### Films that contain gold and their surface energy and mean nearest-neighbour distance

For 10 films that contain gold, surface energy and mean nearest-neighbour distance were calculated with LAMMPS at the EAM level, and the results are collected below.

| crystal | crystal structure | film | surface energy (J/m²) | mean nearest-neighbour distance (Å) |
|---|---|---|---|---|
| NiAu3(111) | Cu3Au type | 6.9 Å | 1.04 | 2.71 |
| Au3Pd(100) | I4/mmm | 8.1 Å | 1.17 | 2.77 |
| Ag3Au(001) | Pmmn | 14.9 Å | 1.03 | 2.83 |
| CuAu(100) | Pmmn | 8.4 Å | 1.64 | 2.56 |
| AgAu(11-20) | R-3m | 5.7 Å | 1.12 | 2.73 |
| Ag8Au(100) | I4/mmm | 8.6 Å | 1.05 | 2.82 |
| TiAu4(101) | I4/m | 13.5 Å | 1.17 | 2.79 |
| AuPd(11-20) | R-3m | 8.5 Å | 1.43 | 2.70 |
| Au5Pt(100) | C2/m | 14.2 Å | 0.33 | 2.81 |
| Fe2CoAu(110) | Pmmm | 6.5 Å | 1.44 | 2.53 |

At 2.83 Å, the mean nearest-neighbour distance of Ag3Au(001) is the largest in the set, while Fe2CoAu(110) comes lowest with 2.53 Å. Where the surface energy is higher, the mean nearest-neighbour distance is usually smaller. Against this trend, TiAu4(101) has a higher surface energy than NiAu3(111) (1.17 J/m² and 1.04 J/m²), but its mean nearest-neighbour distance of 2.79 Å is larger than the 2.71 Å of NiAu3(111).